For 16 point defects in crystals that contain vanadium, UPET calculations at the PET-OMat-S level give the change in volume per atom and distance to the site's neighbours shown below.

| crystal | crystal structure | defect | change in volume (%) | mean distance to neighbours (Å) |
|---|---|---|---|---|
| ZrV2 | I4_1/amd | Ti-doped, −1.2% biaxial strain in the (001) plane, cell of 24 atoms | -1.04 | 3.028 |
| VInO3 | R32 | 16.7% F | 3.93 | 2.159 |
| V3Ge | Pm-3n | 25% As | -0.39 | 2.651 |
| Nb3VN4 | P-6m2 | 6.25% C | 0.16 | 2.210 |
| V3Al2WC2 | P3m1 | Nb-doped, cell of 32 atoms | 1.48 | 2.147 |
| CaV2O5 | Pmmn | 12.5% Nb | 1.49 | 1.808 |
| LaVO4 | I4_1/amd | Nb-doped, cell of 36 atoms | 1.42 | 1.869 |
| V3Cu2 | I4/mmm | Ni-doped, cell of 25 atoms | -0.49 | 2.709 |
| ZrV2CN2 | P3m1 | 25% S | 9.27 | 2.614 |
| ZrTiVN3 | P3m1 | 8.33% Cl | 5.40 | 2.449 |
| VPt3 | Cu3Au type | Ti-doped, cell of 32 atoms | 0.37 | 2.777 |
| V5Si3 | P6_3/mcm | Mo-doped, cell of 32 atoms | 0.84 | 2.517 |
| V2Co3Si4 | P-3m1 | 8.33% Pd | 1.79 | 2.478 |
| HfV2MoO8 | Cmmm | Ti-doped, cell of 24 atoms | 0.66 | 2.000 |
| V2Si3C5 | P3m1 | Ga-doped, cell of 40 atoms | 1.01 | 2.012 |
| V3WO8 | Pmm2 | 12.5% N | -2.50 | 1.936 |

Sorting by distance to the site's neighbours leaves the change in volume per atom without a clear pattern. The distance to the site's neighbours of V3Ge with 25% As (2.651 Å) is close to that of ZrV2CN2 with 25% S (2.614 Å). Their changes in volume per atom, -0.39 % and 9.27 %, are not. Of all entries, ZrV2CN2 with 25% S has the largest change in volume per atom (9.27 %) and V3WO8 with 12.5% N the smallest (-2.50 %).